Band gap and formation energy for a set of crystals that contain oxygen

This entry records calculated band gap and formation energy for 8 crystals that contain oxygen. All values were obtained with AM05 as implemented in SIESTA. With AM05, calculated band gaps usually fall short of the measured ones.

| crystal | band gap (eV) | formation energy (eV/atom) |
|---|---|---|
| LaY2ScO6 (R3) | 4.3 | -3.54 |
| LaLuNb2O8 (I-4) | 3.8 | -3.25 |
| TiO2 (P4_2/nmc) | 2.4 | -3.04 |
| Ba2ZrTiO6 (P4mm) | 2.3 | -3.35 |
| CaSnO3 (I4/mcm) | 1.9 | -2.26 |
| ZrSiGe2O8 (Pmmm) | 1.0 | -2.15 |
| Sr2ZrMnO6 (P4/mmm) | 0.0 | -2.83 |
| HfNbW2O8 (P2/m) | 0.0 | -2.39 |

ZrSiGe2O8 shows the highest formation energy, -2.15 eV/atom, whereas LaY2ScO6 shows the lowest, -3.54 eV/atom. Crystals with a larger band gap tend to have a lower formation energy. Comparing CaSnO3 with Sr2ZrMnO6 gives a counterexample. The band gap is larger for CaSnO3 (1.9 eV against 0.0 eV), while the formation energy is higher (-2.26 eV/atom against -2.83 eV/atom).